### Results for crystals that contain phosphorus: band gaps

Calculations with LAK in VASP 6.6.1 gave the band gaps of the 16 crystals that contain phosphorus shown below. The geometries come from an earlier relaxation with PBEsol. The column of mean atomic mass derives from composition alone.

```
crystal,structure,mean atomic mass (u),band gap (eV)
InB4P5,Cm,31.29,0.247
V3Al3P8,R3,34.40,0.000
Al5As2P3,R3m,37.77,2.071
ScP,rock salt,37.97,0.000
Ga2PN,Cm,46.11,0.485
InBAsP,Ima2,57.88,0.502
AlIn2P3,Imm2,58.26,2.258
Ga6SbAsP4,Pm,61.58,1.193
AlIn3P4,P-4m2,61.92,2.207
In2BAsP2,I-4m2,62.89,0.456
GaIn4As2P3,R3m,77.18,0.650
TlAgSn2P4,I-4,84.20,0.316
Al3GaBi2SbP,Cm,90.17,0.909
BaPd2AsP,Cmm2,91.21,0.000
Au2P3,C2/m,97.37,0.000
Hg6As3P,R-3m,145.93,0.000
```

The data give no clear trend of band gap with mean atomic mass. With almost equal mean atomic masses, 37.77 u for Al5As2P3 and 37.97 u for ScP, the two crystals still differ markedly in band gap: 2.071 eV against 0.000 eV.